Below are the band gap and maximum atomic spin moment of 14 crystals of three elements. The values come from HSE06 calculations done in VASP 6.6.1, not from measurement. The crystal structures were relaxed beforehand with PBEsol, a different method from the one used for these values. Keep in mind that the mean atomic mass comes from the formula alone, not from the calculations.

| crystal | structure | band gap (eV) | mean atomic mass (u) | max. spin moment of an atom (μB) |
|---|---|---|---|---|
| SmBiTe | P4/nmm | 0.0 | 162.31 | 5.08 |
| CdCoSe2 | Cm | 2.1 | 82.32 | 2.49 |
| SmPTe | P4/nmm | 0.0 | 102.98 | 4.97 |
| YCrO3 | Pnma | 4.1 | 37.78 | 2.85 |
| MnZnTe2 | Pmmm | 0.0 | 93.88 | 4.35 |
| CaMn2Bi2 | P-3m1 | 0.0 | 113.58 | 4.46 |
| ScCrO3 | R3c | 4.6 | 28.99 | 2.79 |
| Cr2CuSe4 | spinel | 0.0 | 69.06 | 3.16 |
| CrAgO2 | C2/m | 3.0 | 47.97 | 2.87 |
| V2SbTe | P-6m2 | 0.0 | 87.81 | 2.32 |
| GdAuSn | half-Heusler | 0.0 | 157.64 | 6.90 |
| NdSiO | R-3m | 0.7 | 62.77 | 2.81 |
| Gd2TeO2 | I4/mmm | 1.8 | 94.82 | 6.85 |
| HfCrN2 | P4/mmm | 0.0 | 64.62 | 3.04 |

The maximum atomic spin moment ranges from 2.32 μB for V2SbTe to 6.90 μB for GdAuSn. As a rule, the maximum atomic spin moment tends to be larger where the mean atomic mass is higher. An example that does not fit is V2SbTe, whose mean atomic mass (87.81 u) is higher than that of CrAgO2 (47.97 u), although its maximum atomic spin moment (2.32 μB) is smaller than that of CrAgO2 (2.87 μB). Likewise, CdCoSe2 has a higher mean atomic mass than YCrO3, at 82.32 u compared with 37.78 u, and still its maximum atomic spin moment is smaller, with 2.49 μB for CdCoSe2 against 2.85 μB for YCrO3. MnZnTe2 and Gd2TeO2 have nearly the same mean atomic mass (93.88 u and 94.82 u), but clearly different maximum atomic spin moment: 4.35 μB against 6.85 μB. For the 5 entries that contain chromium, the maximum atomic spin moment averages 2.94 μB. The remaining entries average 4.47 μB.